Calculated bulk modulus, longitudinal speed of sound and mean nearest-neighbour distance of crystals of space group Amm2 that contain nitrogen

Listed are 8 crystals of space group Amm2 that contain nitrogen together with their bulk modulus, longitudinal speed of sound and mean nearest-neighbour distance. The values were calculated in MACE with MACE-MPA-0.

| crystal | bulk modulus (GPa) | longitudinal speed of sound (km/s) | mean nearest-neighbour distance (Å) |
|---|---|---|---|
| Hf3Ta5N8 | 327 | 6.08 | 2.218 |
| Hf2Ta3N5 | 340 | 6.12 | 2.237 |
| Ta3V2N5 | 327 | 6.57 | 2.156 |
| Ta2Nb3C2N3 | 332 | 6.95 | 2.237 |
| ZrTi3N4O2 | 143 | 7.36 | 1.914 |
| TaV2CN2 | 329 | 7.37 | 2.125 |
| ScGaB2N4 | 224 | 8.35 | 1.726 |
| Ti3VCN3 | 270 | 9.56 | 2.080 |

Crystals with a higher bulk modulus tend, on the whole, to have a larger mean nearest-neighbour distance as well. An exception is TaV2CN2 compared with Hf3Ta5N8: its bulk modulus is higher, 329 GPa against 327 GPa, yet its mean nearest-neighbour distance, 2.125 Å, is smaller than the 2.218 Å of Hf3Ta5N8. Averaged over the 5 crystals that contain tantalum, the bulk modulus is 331 GPa. For the others it is 212 GPa. At the upper end of the bulk modulus values stands Hf2Ta3N5, with 340 GPa. At the lower end stands ZrTi3N4O2, with 143 GPa.